Band gaps of crystals of space group P-4

The table lists band gaps for 8 crystals of space group P-4, calculated with HSE06 in VASP. Before the calculations, each structure was relaxed with r2SCAN. The mean atomic mass is not a calculated result but follows from the formula.

| crystal | band gap (eV) | mean atomic mass (u) |
|---|---|---|
| GaCuSeS | 1.78 | 61.08 |
| TlCuSeS | 0.00 | 94.74 |
| InCuSeS | 0.99 | 72.35 |
| V2WMoO10 | 2.65 | 38.69 |
| AlCuTeS | 2.21 | 62.55 |
| CdPbAsP | 0.00 | 106.38 |
| CuBSeS | 2.61 | 46.35 |
| AlCuSeS | 2.75 | 50.39 |

The mean atomic mass and the band gap largely run against each other: a higher mean atomic mass usually comes with a smaller band gap. One exception is AlCuTeS compared with GaCuSeS: its mean atomic mass is higher (62.55 u against 61.08 u), but its band gap is larger (2.21 eV against 1.78 eV). The series AlCuSeS 2.75 eV, GaCuSeS 1.78 eV, InCuSeS 0.99 eV, TlCuSeS 0.00 eV varies one element down a group, and the band gap goes down with every step.